On the maximum atomic spin moments of crystals of two elements

We calculated the maximum atomic spin moments of 9 crystals of two elements with PBEsol in VASP. The table reports the results. The calculations start from structures relaxed with another method, LDA. The mean atomic mass is not a result of the calculations. It follows directly from the formula.

```
crystal            max. spin moment of an atom (μB)  mean atomic mass (u)
NiAu (P6/mmm)                                  0.47                   128
Co2Pd (CdI2 type)                              1.74                    75
FeNi (R-3m)                                    2.25                    57
Cr5Te8 (C2/m)                                  2.77                    99
NiPd (R-3m)                                    0.80                    83
Cr2S3 (R-3)                                    2.36                    40
Cr2Te3 (R-3)                                   2.69                    97
Cu2Cl3 (R-3c)                                  0.32                    47
Ni6Pt (C2/m)                                   0.65                    78
```

In these data, the maximum atomic spin moment and the mean atomic mass appear unrelated. The maximum atomic spin moment ranges from 0.32 μB for Cu2Cl3 to 2.77 μB for Cr5Te8.